Using the unnamed code with PBE, we computed the mean nearest-neighbour distance, ionisation energy, minimum direct gap and electron affinity of 12 films with (010) faces. The table gives the values.

| crystal | crystal structure | film | mean nearest-neighbour distance (Å) | ionisation energy (eV) | minimum direct gap (eV) | electron affinity (eV) |
|---|---|---|---|---|---|---|
| Na3ScCl6(010) | P2_1/c | 7.2 Å | 2.52 | 7.031 | 3.663 | 3.374 |
| Ca2PbO4(010) | Pbam | 19.8 Å | 2.24 | 5.115 | 1.697 | 3.588 |
| ZnCd3Se2S2(010) | Cm | 8.4 Å | 2.45 | 5.845 | 1.587 | 4.257 |
| SnSiO4(010) | Cmmm | 13.0 Å | 1.86 | 7.257 | 1.464 | 5.855 |
| Sb2As2Te3S3(010) | C2/m | 8.0 Å | 2.48 | 5.074 | 1.427 | 3.827 |
| K6Au6Ge3Te4Se8(010) | – | 10 Å, Te at the surface | 2.66 | 5.030 | 1.342 | 3.725 |
| AlGaIn2Sb4(010) | Cm | 9.1 Å | 2.73 | 4.645 | 0.909 | 3.887 |
| SiGe2Sn3C6(010) | Cm | 10.2 Å | 1.98 | 5.038 | 0.701 | 4.451 |
| AlGa2SbP2(010) | – | 12 Å, Sb at the surface | 2.40 | 4.264 | 0.606 | 4.057 |
| Ge2Sb2Te5(010) | Cm | 12.2 Å | 2.80 | 4.576 | 0.599 | 4.039 |
| LiSbSe2(010) | P2_1/m | 11.5 Å | 2.62 | 4.893 | 0.453 | 4.444 |
| Ge2Sn2C(010) | Cm | 7.9 Å | 2.30 | 4.318 | 0.240 | 4.165 |

Crystals with a higher ionisation energy mostly had a larger minimum direct gap as well, though not in every case. An exception to this was found in SnSiO4(010) compared with Ca2PbO4(010): 7.257 eV against 5.115 eV for the ionisation energy, which is higher for SnSiO4(010), but 1.464 eV against 1.697 eV for the minimum direct gap, which is smaller for SnSiO4(010). Na3ScCl6(010) came out with the largest minimum direct gap, 3.663 eV, while Ge2Sn2C(010) had the smallest minimum direct gap, 0.240 eV.